This table covers 8 crystals of space group P2/m. For each one it gives the density, band gap and mean nearest-neighbour distance. We calculated these with PBE+D3, using CP2K. With PBE+D3, the calculated band gap is usually smaller than the measured one. Not all of these crystals may be possible to make. Calculations like these cannot tell. Some exist only on paper.

| crystal | density (g/cm³) | band gap (eV) | mean nearest-neighbour distance (Å) |
|---|---|---|---|
| BiSbTe3 | 6.9 | 0.000 | 3.0897 |
| BaSrBi4O12 | 6.6 | 1.128 | 2.2159 |
| BaSrSb4O12 | 5.2 | 2.401 | 2.1194 |
| Al5Ag | 4.2 | 0.000 | 2.8008 |
| Al5In | 3.9 | 0.000 | 2.8363 |
| GaCuH4O4 | 3.8 | 0.000 | 1.2033 |
| LiGaH4O4 | 3.1 | 3.154 | 1.1856 |
| MgAl5 | 2.6 | 0.000 | 2.8297 |

Crystals with a larger mean nearest-neighbour distance mostly have a smaller band gap. This is a trend, not a strict rule. BaSrBi4O12 does not fit the trend when compared with GaCuH4O4. It has the larger mean nearest-neighbour distance of the two (2.2159 Å and 1.2033 Å). However, its band gap is larger (1.128 eV and 0.000 eV). The largest mean nearest-neighbour distance belongs to BiSbTe3, with 3.0897 Å. The smallest mean nearest-neighbour distance belongs to LiGaH4O4, with 1.1856 Å.